Table of densities of states near the Fermi level: crystals that contain copper

Below are densities of states near the Fermi level for 11 crystals that contain copper. The values come from SCAN calculations run in GPAW 26.7.0. Structures come from an earlier relaxation with PBEsol. Mean atomic mass is a property of the formula, not a result of these runs.

| crystal | mean atomic mass (u) | DOS within 0.2 eV of the Fermi level (states/eV per atom) |
|---|---|---|
| CaCu2Ge2 (I4/mmm) | 62 | 0.3 |
| SrCuH3 (cubic perovskite) | 31 | 0.0 |
| Sr2CuO3 (Immm) | 48 | 0.1 |
| Cu3Se2 (P4mm) | 70 | 0.5 |
| Sr2FeCuO6 (Fm-3m) | 39 | 0.3 |
| GaCuSn (I4mm) | 84 | 0.4 |
| YCu2Ge2 (I4/mmm) | 72 | 0.2 |
| CoCu2SnS4 (I-42m) | 54 | 0.1 |
| CuIr (WC type) | 128 | 1.1 |
| NiCu3 (Cu3Au type) | 62 | 0.5 |
| Al2CuAg (P4mm) | 56 | 0.4 |

Mean atomic mass and density of states near the Fermi level tend to rise together. A higher mean atomic mass usually comes with a higher density of states near the Fermi level. The tendency does not always hold. For YCu2Ge2, the mean atomic mass is higher than for Al2CuAg (72 u against 56 u), and still its density of states near the Fermi level is lower (0.2 states/eV per atom against 0.4 states/eV per atom). Mean density of states near the Fermi level: 0.1 states/eV per atom for the 3 crystals that contain strontium, 0.4 states/eV per atom for the others. CuIr has the highest density of states near the Fermi level in the table, 1.1 states/eV per atom. SrCuH3 has the lowest, 0.0 states/eV per atom.